# Table of Fermi velocity and density of states near the Fermi level for crystals that contain tin

The table lists the Fermi velocity and density of states near the Fermi level of 15 crystals that contain tin, calculated with PBE in FLEUR. The crystal structures were relaxed beforehand with PBEsol, a different method from the one used for these values. The mean atomic mass is not a result of the calculations. It follows directly from the formula.

```
crystal,structure,mean atomic mass (u),mean Fermi velocity (×10⁵ m/s),DOS within 0.2 eV of the Fermi level (states/eV per atom)
TiSnN2,R-3m,48.65,2.9,0.174
Ti2ZnSn,Pmmm,69.96,3.3,0.757
MgZrRuSn,F-43m,83.83,3.4,0.444
SnS2,fluorite,60.94,4.2,0.932
LuHgSn,half-Heusler,164.76,6.1,0.607
MgNi2Sn,Heusler,65.10,6.6,0.490
AgAuPdSn,P3m1,132.49,7.8,0.426
SnN,rock salt,66.36,8.1,0.454
PdSn,CsCl type,112.56,8.4,0.448
LiMgSn,half-Heusler,49.98,8.4,0.425
In3Sn,Cm,115.79,8.5,0.348
InAuPtSn,P3m1,156.40,8.8,0.424
CuSn3,C2/m,104.92,11.4,0.448
Si3Sn,Fm-3m,50.74,11.7,0.598
SiSn,rock salt,73.40,12.9,0.526
```

Sorting by mean atomic mass does not bring the density of states near the Fermi level into any recognisable order for this set. SnS2 has the highest density of states near the Fermi level in the table, 0.932 states/eV per atom, and TiSnN2 the lowest, 0.174 states/eV per atom.